### Distance to the site's neighbours and change in volume per atom for a set of point defects in crystals that contain tin

The table lists 12 point defects in crystals that contain tin with their distance to the site's neighbours and change in volume per atom. All values were calculated with r2SCAN in VASP 6.6.1.

| crystal | crystal structure | defect | mean distance to neighbours (Å) | change in volume (%) |
|---|---|---|---|---|
| SiGe2Sn3N8 | Pm | 12.5% S | 2.3586 | 12.34 |
| Cu2ZnSnSe4 | I-42m | As-doped, cell of 40 atoms | 2.6279 | 3.05 |
| Ge5Sn3 | Pm | 16.7% Sb | 2.7313 | 1.55 |
| Sn4Se5S3 | Cm | Sb-doped, cell of 24 atoms | 2.9350 | 1.20 |
| Si4Ge3Sn | P3m1 | 6.25% Al | 2.4383 | 0.66 |
| Zn3Pt3Sn2 | Pmm2 | 8.33% Al | 2.8947 | 0.42 |
| GeSn | P3m1 | 6.25% Sc | 2.6449 | 0.18 |
| Cu2AuSn | Amm2 | 12.5% Li | 2.7994 | 0.07 |
| Si10GeSn5 | P2 | Mg-doped, cell of 32 atoms | 2.5994 | −0.14 |
| ThPdSn | half-Heusler | 12.5% As | 2.9937 | −1.08 |
| Cu3Sn4O12 | Im-3 | 12.5% Ge | 1.9308 | −2.14 |
| Si5Sn | P3m1 | As-doped, cell of 24 atoms | 2.4251 | −2.55 |

No clear pattern connects the distance to the site's neighbours with the change in volume per atom in this table.